**Table of mean nearest-neighbour distance, work function and density of states near the Fermi level for films that contain tantalum**

This table contains mean nearest-neighbour distance, work function and density of states near the Fermi level of 7 films that contain tantalum, computed at the PBE level with VASP.

```
crystal            crystal structure                     film  mean nearest-neighbour distance (Å)  work function (eV)  DOS within 0.2 eV of the Fermi level (states/eV per atom)
TaSiC2(11-20)                 P6_3mc                    8.0 Å                                 1.91                 4.0                                                       0.33
Hf3Ta2W5C5(11-20)                  –   8 Å, Ta at the surface                                 2.12                 3.8                                                       0.58
TaAlRu2(110)                       –   8 Å, Ta at the surface                                 2.60                 4.9                                                       0.79
TaSi2(0001)                   P6_422                    6.6 Å                                 2.61                 4.2                                                       0.88
TaCo2Ag(110)                 Heusler                    6.4 Å                                 2.54                 4.7                                                       0.89
TaW(010)                        Imma                    6.8 Å                                 2.75                 4.7                                                       0.97
Ta2Au5(001)                        –  12 Å, Ta at the surface                                 2.80                 4.9                                                       1.23
```

Where the mean nearest-neighbour distance is larger, the work function is usually larger too. Not all crystals follow this pattern. For TaW(010), the mean nearest-neighbour distance is 2.75 Å and thus larger than the 2.60 Å of TaAlRu2(110), while the work function of TaW(010) (4.7 eV) is smaller than that of TaAlRu2(110) (4.9 eV).